Crystals that contain tin: mean nearest-neighbour distance, density and formation energy

So far, 8 crystals that contain tin have been calculated with LDA in SIESTA, and their mean nearest-neighbour distance, density and formation energy are listed in the table.

```
crystal      structure  mean nearest-neighbour distance (Å)  density (g/cm³)  formation energy (eV/atom)
Sr2SnPbO6         I4/m                               2.1648              7.2                       -2.41
SrSn2PbO6       P4/mmm                               2.1903              7.8                       -2.18
SnO2          fluorite                               2.2032              7.6                       -1.79
Sn2Pb2SeS3          Cm                               2.9016              6.8                       -0.61
VMoSn2Se8         P2/m                               2.5384              6.3                       -0.42
WSnSe4          Pmn2_1                               2.5387              7.3                       -0.28
SnSb2Te2Se2        R3m                               2.9387              6.4                       -0.25
Ni3PdSn4            Pm                               2.5299              9.5                       -0.23
```

As a rule, a larger mean nearest-neighbour distance goes along with a higher formation energy in this table. The trend does not hold for Sn2Pb2SeS3 and Ni3PdSn4. Although Sn2Pb2SeS3 has the larger mean nearest-neighbour distance (2.9016 Å against 2.5299 Å), its formation energy is lower: -0.61 eV/atom against -0.23 eV/atom. The largest mean nearest-neighbour distance in the table belongs to SnSb2Te2Se2, at 2.9387 Å, and the smallest to Sr2SnPbO6, at 2.1648 Å.